Calculated densities of states near the Fermi level of crystals of two elements

For 14 crystals of two elements, the table gives densities of states near the Fermi level. The values come from HSE06 calculations that I run in the unnamed code. The geometries are those relaxed with r2SCAN, a separate step with another method. The column with the mean atomic mass needs no calculation beyond the formula.

| crystal | mean atomic mass (u) | DOS within 0.2 eV of the Fermi level (states/eV per atom) |
|---|---|---|
| VSi2 (P6_422) | 36 | 0.38 |
| SrMg3 (Fm-3m) | 40 | 0.51 |
| Al3Fe4 (I4/mmm) | 43 | 0.30 |
| Mn2Al (I4/mmm) | 46 | 0.75 |
| TiGe (Cmcm) | 60 | 0.36 |
| NbNi3 (P6_3/mmc) | 67 | 0.37 |
| ScTe (NiAs type) | 86 | 0.49 |
| Zn5Au (P-62m) | 87 | 0.14 |
| AlRu5 (P-62m) | 89 | 0.93 |
| W4C3 (Cmmm) | 110 | 0.28 |
| Hf3B2 (P4/mbm) | 111 | 0.72 |
| In6Pd (P4/mmm) | 114 | 0.38 |
| W3Mo5 (Im-3m) | 129 | 0.41 |
| IrRu (P4/nmm) | 147 | 0.71 |

- I see no clear relation between the density of states near the Fermi level and the mean atomic mass in this table.
- AlRu5 has the highest density of states near the Fermi level in the table, 0.93 states/eV per atom, and Zn5Au the lowest, 0.14 states/eV per atom.
- Averaged over the crystals that contain aluminium, 3 in all, the density of states near the Fermi level is 0.66 states/eV per atom. For the rest it is 0.43 states/eV per atom.